Calculated distance to the site's neighbours, change in volume per atom and substitution energy are tabulated for 16 point defects in crystals that contain selenium. Calculations were done with PET-OMAD-S in UPET 0.3.1.

| crystal | crystal structure | defect | mean distance to neighbours (Å) | change in volume (%) | substitution energy (eV) |
|---|---|---|---|---|---|
| Ta4SeS | P4mm | Br-doped, cell of 24 atoms | 2.8291 | 3.9 | 1.7 |
| Sn4Pb2Se3S3 | Pm | Bi-doped, cell of 24 atoms | 3.0671 | 1.5 | 1.6 |
| Ag3AsSe4 | I-42m | Hg-doped, cell of 32 atoms | 2.6606 | 1.1 | -0.2 |
| InAgSe2 | R-3m | Bi-doped, cell of 52 atoms | 2.9429 | 1.1 | 1.4 |
| SnPb3Te3Se | P4/mmm | Bi-doped, cell of 32 atoms | 3.1832 | 0.9 | 1.3 |
| Cd3TeSe2 | P-3m1 | Bi-doped, cell of 24 atoms | 3.0465 | 0.5 | 0.9 |
| BaScCuSe3 | Cmcm | Cl-doped, cell of 36 atoms | 2.7661 | 0.2 | 0.0 |
| Li2Cu2TeSe | P4mm | Bi-doped, cell of 24 atoms | 2.7669 | 0.0 | 1.3 |
| Zr2SeC | R-3m | Hf-doped, cell of 28 atoms | 2.2778 | -0.2 | 0.2 |
| PtTeSe | Cm | S-doped, cell of 27 atoms | 2.4435 | -0.3 | 0.1 |
| CdHg3Se4 | P-42m | Mg-doped, −0.5% biaxial strain in the (001) plane, cell of 32 atoms | 2.5786 | -0.6 | -2.0 |
| TlMo3Se3 | P6_3/m | Ag-doped, cell of 28 atoms | 3.4625 | -0.7 | 1.3 |
| PdSbSe | P2_13 | S-doped, cell of 24 atoms | 2.5467 | -0.8 | 0.0 |
| Cd2TeSe | R3m | S-doped, cell of 28 atoms | 2.5691 | -0.9 | 0.0 |
| NiTeSe | P3m1 | S-doped, cell of 27 atoms | 2.2402 | -1.2 | -0.2 |
| Ta2Se8I | I422 | Te-doped, cell of 44 atoms | 3.0135 | -2.2 | 1.2 |

A tendency is seen: as the distance to the site's neighbours rises, the substitution energy mostly rises with it. The trend is not followed by Hg-doped Ag3AsSe4 and Hf-doped Zr2SeC. The distance to the site's neighbours of Hg-doped Ag3AsSe4 is larger (2.6606 Å, against 2.2778 Å for Hf-doped Zr2SeC), while the substitution energy of Hg-doped Ag3AsSe4, at -0.2 eV, is lower than the 0.2 eV of Hf-doped Zr2SeC. All defects are taken as neutral, with energies referred to exchange of atoms with the pure elements.